# Computed mean nearest-neighbour distance and surface energy for a set of films with (100) faces

Listed below are 12 films with (100) faces, each with its mean nearest-neighbour distance and surface energy as calculated with EAM in LAMMPS 22 Jul 2025.

```
crystal       crystal structure    film  mean nearest-neighbour distance (Å)  surface energy (J/m²)
AlAg3(100)                 Pmmn   6.9 Å                               2.8353                    0.9
TaW(100)                   Cmmm   6.4 Å                               2.7538                    2.7
TiTa2W3(100)               P2/m   8.4 Å                               2.6918                    2.8
FeCo(100)                  Cmmm   9.7 Å                               2.4373                    2.0
CoCuAg2(100)               Ama2   6.5 Å                               2.6071                    1.1
Pd2Pt3(100)                C2/m  12.0 Å                               2.7081                    2.1
FeNi3(100)                 Pmmn   4.1 Å                               2.4219                    1.6
TiW2(100)                  C2/m  15.7 Å                               2.7046                    2.2
Ag2Pd(100)                 C2/m   4.6 Å                               2.7144                    1.1
AlPb(100)                  C2/m  21.1 Å                               2.9769                    0.5
WMo(100)                   Cmmm   6.3 Å                               2.7223                    2.8
Ta8Pt(100)               I4/mmm   9.6 Å                               2.7941                    2.5
```

Averaged over the 4 crystals that contain tungsten, the surface energy comes to 2.6 J/m², while the others average 1.5 J/m². In this table the surface energy and the mean nearest-neighbour distance show no clear relation.